### Calculated densities of states near the Fermi level of crystals of three elements

For 7 crystals of three elements, the densities of states near the Fermi level were calculated with PBE+D3(BJ) using Quantum ESPRESSO, and the results are given in the table. Prior to these calculations, the structures were relaxed with PBEsol. The column of mean atomic masses is given by the formula of each crystal rather than by the calculations.

| crystal | DOS within 0.2 eV of the Fermi level (states/eV per atom) | mean atomic mass (u) |
|---|---|---|
| Al2PN (P-4m2) | 0.092 | 24.74 |
| In2PN (P3m1) | 0.122 | 68.66 |
| AlCuAg2 (P4/mmm) | 0.285 | 76.57 |
| LaCd2Ge2 (P-3m1) | 0.467 | 101.80 |
| In4Ag3Sb (Pm) | 0.350 | 113.08 |
| BaLaCd4 (F-43m) | 0.680 | 120.98 |
| In4Ag3Bi (Pm) | 0.362 | 123.98 |

The density of states near the Fermi level is highest for BaLaCd4 (0.680 states/eV per atom) and lowest for Al2PN (0.092 states/eV per atom). A broad positive relation between mean atomic mass and density of states near the Fermi level is seen: the crystals with a higher mean atomic mass mostly show a higher density of states near the Fermi level. The tendency does not hold for In4Ag3Sb and LaCd2Ge2. With a mean atomic mass of 113.08 u, In4Ag3Sb exceeds LaCd2Ge2 (101.80 u), but its density of states near the Fermi level, 0.350 states/eV per atom, is lower than that of LaCd2Ge2, 0.467 states/eV per atom.